Calculations with vdW-DF-cx, run in SIESTA, provide the minimum direct gap and effective electron mass of the 9 crystals that contain sulfur listed below. The mean atomic mass is obtained from the formula, not from the computational results.

```
crystal,minimum direct gap (eV),mean atomic mass (u),electron mass (mₑ)
MgS (rock salt),3.76,28.18,0.33
MgBe3Te2S2 (R3m),2.06,46.33,0.41
Rb2Ni3S4 (Fmmm),0.78,52.81,1.13
Mg3Zn4Se4S3 (Imm2),1.93,53.32,0.16
LiTaCu2S4 (P-42m),2.20,55.40,1.09
Be3HgTe2S2 (R3m),0.99,68.37,0.21
Ge4Se3S (Pm),0.91,69.94,0.21
Sn4Se3S (Pm),0.65,92.98,0.15
ZnHgSeS (R3m),0.32,94.25,0.04
```

The effective electron mass is largest for Rb2Ni3S4, with 1.13 mₑ, and smallest for ZnHgSeS, with 0.04 mₑ. As a rule, those crystals whose mean atomic mass is higher have an effective electron mass that is smaller. Not every pair follows the trend. Rb2Ni3S4, whose mean atomic mass is higher than that of MgS (52.81 u versus 28.18 u), has an effective electron mass of 1.13 mₑ, which is larger than the 0.33 mₑ found for MgS. For the 4 crystals that contain selenium, the effective electron mass averages 0.14 mₑ. The other crystals have a mean value of 0.63 mₑ. A similar mean atomic mass does not imply a similar effective electron mass: Rb2Ni3S4 and Mg3Zn4Se4S3 have mean atomic masses of 52.81 u and 53.32 u but effective electron masses of 1.13 mₑ and 0.16 mₑ.